Films with (010) faces that contain nickel and their density of states near the Fermi level, work function and mean nearest-neighbour distance

The table lists 19 films with (010) faces that contain nickel. For each one it gives the density of states near the Fermi level, work function and mean nearest-neighbour distance. All values were calculated with PBE in VASP.

```
crystal	crystal structure	film	DOS within 0.2 eV of the Fermi level (states/eV per atom)	work function (eV)	mean nearest-neighbour distance (Å)
Ni2PdGe3(010)	–	10 Å, Pd at the surface	0.343	4.6	2.406
NiSi(010)	Pnma	10.2 Å	0.364	4.8	2.269
Ni3P2Cl2(010)	C2/m	7.9 Å	0.394	5.4	2.194
Ni2SiGe(010)	P2_1/m	6.8 Å	0.444	4.6	2.283
CoNi2PtSi4(010)	–	12 Å, Co at the surface	0.468	4.6	2.282
Ni2PdPtSi4(010)	–	12 Å, Pd at the surface	0.482	4.3	2.344
BeAl2Ni3(010)	–	12 Å, Al at the surface	0.499	4.6	2.351
BeAlInNi3(010)	–	12 Å, In at the surface	0.550	3.9	2.366
NiIrSi2(010)	Pmn2_1	10.5 Å	0.594	4.9	2.344
CoNiB2(010)	Amm2	7.3 Å	0.606	5.0	1.923
NiPdTe4(010)	C2/m	6.0 Å	0.672	4.7	2.557
Al3Ni(010)	Pnma	3.7 Å	0.842	4.2	2.430
Al2CoNi2(010)	Imm2	7.0 Å	1.150	4.6	2.418
Ni2Ge(010)	Pnma	3.8 Å	1.154	4.7	2.420
ZrHfNiP(010)	P2_1/m	3.6 Å	1.167	3.6	2.431
Zr2NiP(010)	P2_1/m	3.6 Å	1.240	3.5	2.428
TiNiSi(010)	Pnma	5.5 Å	1.258	4.4	2.382
VNi2(010)	Immm	8.9 Å	1.324	4.5	2.492
CoNi3Pd2(010)	Amm2	5.6 Å	1.490	4.8	2.455
```

As a rule, a larger mean nearest-neighbour distance comes with a higher density of states near the Fermi level. There may be exceptions. The trend is not strict. For Ni2PdGe3(010) the mean nearest-neighbour distance is 2.406 Å, for CoNiB2(010) it is 1.923 Å. So Ni2PdGe3(010) has the larger mean nearest-neighbour distance. But the density of states near the Fermi level of Ni2PdGe3(010) (0.343 states/eV per atom) is lower than that of CoNiB2(010) (0.606 states/eV per atom). Likewise, NiPdTe4(010) does not follow the trend when set against TiNiSi(010). Its mean nearest-neighbour distance is larger (2.557 Å versus 2.382 Å). But its density of states near the Fermi level is lower (0.672 states/eV per atom versus 1.258 states/eV per atom). CoNiB2(010) has the smallest mean nearest-neighbour distance of all entries. NiPdTe4(010) has the largest mean nearest-neighbour distance. Ni2PdGe3(010) and TiNiSi(010) have almost the same mean nearest-neighbour distance, 2.406 Å and 2.382 Å. Their density of states near the Fermi level differs clearly: 0.343 states/eV per atom for Ni2PdGe3(010), 1.258 states/eV per atom for TiNiSi(010).